Listed here are 18 crystals of three elements together with their transverse speed of sound, shear modulus and volume per atom. The values were computed with PET-OMAD-S in UPET 0.3.1.

```
crystal,structure,transverse speed of sound (km/s),shear modulus (GPa),volume per atom (Å³)
Nb2SiC,P4/mmm,3.644,89.98,13.8
ScPb3S4,Pm-3m,1.904,25.23,23.7
KBrO3,R3m,2.092,14.42,16.8
HfSnN2,Ima2,1.873,28.51,16.6
Al4CoRu3,Im-3m,3.767,108.77,12.7
HfV3Si8,Amm2,3.901,86.63,13.5
RbW2O6,Fm-3m,4.152,134.08,13.0
ZrZnCu2,Heusler,2.033,33.92,14.3
Cs3KH4,Pm-3m,1.566,7.82,28.8
ZrTiC2,C2/m,5.071,153.35,11.4
TiWSi4,Cmme,3.748,98.30,13.6
PbAs2O6,P-31m,2.905,54.43,13.0
LuOs2Si2,I4/mmm,2.331,68.65,16.1
Ga3B2P5,R3m,3.925,59.92,16.5
Al3In2P5,R3m,3.239,36.28,22.4
YScCu2,P4/mmm,2.487,36.57,18.3
ScZrN2,P4/mmm,5.306,167.99,11.4
K2AuBi,Cmcm,1.071,6.74,34.2
```

A larger volume per atom mostly goes together with a lower shear modulus in this table. One departure from this concerns Nb2SiC and PbAs2O6. Although the volume per atom of Nb2SiC is larger, at 13.8 Å³ against 13.0 Å³, its shear modulus is higher, at 89.98 GPa against 54.43 GPa. A further exception concerns Ga3B2P5 and ZrZnCu2. Ga3B2P5 has the larger volume per atom of the two (16.5 Å³ against 14.3 Å³), yet its shear modulus is higher than that of ZrZnCu2 (59.92 GPa against 33.92 GPa).